We calculated the surface energy and band gap for 8 films that contain chlorine, using PBE in FLEUR MaX-R8.1, and collected the results in the table that follows.

```
crystal        crystal structure    film  surface energy (J/m²)  band gap (eV)
AgCl(001)              rock salt  14.0 Å                   0.12            1.0
LaCl3(0001)               P6_3/m   8.8 Å                   0.27            3.6
Rb2BrCl(110)              P4/mmm   8.7 Å                   0.15            3.8
KCl(110)               CsCl type  10.8 Å                   0.18            4.3
KNaCl2(11-20)               R-3m  10.6 Å                   0.25            4.3
NaCl(110)              rock salt   4.0 Å                   0.27            4.5
Na2ClF(110)               P4/mmm  13.3 Å                   0.03            5.0
LiCl(110)              rock salt   3.6 Å                   0.20            5.3
```

If you run down the column, LiCl(110) has the largest band gap at 5.3 eV, and AgCl(001) has the smallest at 1.0 eV. In this table the band gap and the surface energy don't show any clear relation to each other.